## Calculated values of maximum gap near the Fermi level, maximum atomic spin moment and defect formation energy across point defects in crystals that contain tantalum

Each row of the table corresponds to one of 6 point defects in crystals that contain tantalum and gives its maximum gap near the Fermi level, maximum atomic spin moment and defect formation energy. The values were calculated with PBEsol using the unnamed code.

| crystal | crystal structure | defect | max. gap near the Fermi level (eV) | max. spin moment of an atom (μB) | defect formation energy (eV) |
|---|---|---|---|---|---|
| ScZrTaO6 | P4_2nm | Ta vacancy, cell of 35 atoms | 2.2 | 0.953 | 18.112 |
| ScTaO4 | P2/c | Sc vacancy, cell of 23 atoms | 3.8 | 0.581 | 14.729 |
| LaTaSi2O8 | I-4m2 | La vacancy, cell of 47 atoms | 3.3 | 0.175 | 14.255 |
| Y2TaNbO8 | C2 | Nb-on-Y antisite (site 1 of 2), cell of 24 atoms | 2.8 | 0.785 | 5.438 |
| Li5TaO5 | C2/m | Li vacancy (site 1 of 3), cell of 32 atoms | 3.9 | 0.114 | 4.708 |
| Ta3NbN4O4 | Cm | Ta interstitial, cell of 37 atoms | 0.8 | 0.126 | 1.001 |

Of all entries, the Ta vacancy in ScZrTaO6 has the highest defect formation energy, at 18.112 eV, while the Ta interstitial in Ta3NbN4O4 has the lowest defect formation energy, at 1.001 eV. Across the table, crystals with a larger maximum atomic spin moment tend to have a higher defect formation energy as well, although the trend is not strict. One departure from this trend is the Nb-on-Y antisite in Y2TaNbO8: its maximum atomic spin moment of 0.785 μB is larger than that of the Sc vacancy in ScTaO4 (0.581 μB), yet its defect formation energy, 5.438 eV, is lower than the 14.729 eV of the Sc vacancy in ScTaO4. The defects considered here are neutral, with energies given for atoms exchanged with the pure elements.